Computed effective hole mass and band gap for crystals with the zinc-blende structure

The table below collects the effective hole mass and band gap for 9 crystals with the zinc-blende structure, computed with LDA (VWN) in FLEUR. Before any of these calculations, the crystal structures had been relaxed with PBEsol, which is another method. One column doesn't come from the calculations at all. The mean atomic mass follows directly from each formula.

```json
[
  {"crystal": "ZnSe", "hole mass (mₑ)": 0.203, "band gap (eV)": 1.1, "mean atomic mass (u)": 72},
  {"crystal": "TiC", "hole mass (mₑ)": 0.883, "band gap (eV)": 0.3, "mean atomic mass (u)": 30},
  {"crystal": "AlP", "hole mass (mₑ)": 0.341, "band gap (eV)": 1.5, "mean atomic mass (u)": 29},
  {"crystal": "ZnO", "hole mass (mₑ)": 0.355, "band gap (eV)": 0.6, "mean atomic mass (u)": 41},
  {"crystal": "BP", "hole mass (mₑ)": 0.281, "band gap (eV)": 1.2, "mean atomic mass (u)": 21},
  {"crystal": "GaP", "hole mass (mₑ)": 0.197, "band gap (eV)": 1.4, "mean atomic mass (u)": 50},
  {"crystal": "BAs", "hole mass (mₑ)": 0.234, "band gap (eV)": 1.1, "mean atomic mass (u)": 43},
  {"crystal": "SiC", "hole mass (mₑ)": 0.500, "band gap (eV)": 1.3, "mean atomic mass (u)": 20},
  {"crystal": "SnC", "hole mass (mₑ)": 0.183, "band gap (eV)": 0.8, "mean atomic mass (u)": 65}
]
```

On the whole, mean atomic mass and effective hole mass pull in opposite directions, in the sense that crystals whose mean atomic mass is higher mostly have a smaller effective hole mass. Not every pair fits. With 30 u, TiC has a higher mean atomic mass than BP (21 u), and still its effective hole mass of 0.883 mₑ is larger than that of BP, 0.281 mₑ.